# Calculated density and mean nearest-neighbour distance for crystals of four elements

We calculated the density and mean nearest-neighbour distance of 8 crystals of four elements with r2SCAN, using GPAW. The results are listed below. Unlike the other columns, the mean atomic mass is fixed by the formula alone.

```
crystal      structure  density (g/cm³)  mean atomic mass (u)  mean nearest-neighbour distance (Å)
NaLaTi2O6        I-42m              5.1                 35.36                                2.065
CaTi2PbO6        I-42m              6.2                 43.90                                2.078
ZnGaPS             R3m              4.1                 49.53                                2.343
ZrTiSi2Ge2        F222              5.8                 56.75                                2.637
KScTeS            Pmm2              2.7                 60.93                                2.708
Cs2Li2Br3Cl       P4mm              3.5                 69.36                                2.772
W3MoSi7Ge         Pmm2              9.3                 76.39                                2.589
Ge2BiSbTe5          Cm              6.3                123.78                                2.810
```

Compared pair by pair, the crystal whose mean atomic mass is higher usually has the larger mean nearest-neighbour distance too. W3MoSi7Ge and KScTeS run counter to this tendency. The mean atomic mass of W3MoSi7Ge (76.39 u) exceeds that of KScTeS (60.93 u), whereas the mean nearest-neighbour distance of W3MoSi7Ge (2.589 Å) is smaller than that of KScTeS (2.708 Å). Of all entries, Ge2BiSbTe5 has the largest mean nearest-neighbour distance (2.810 Å) and NaLaTi2O6 the smallest mean nearest-neighbour distance (2.065 Å).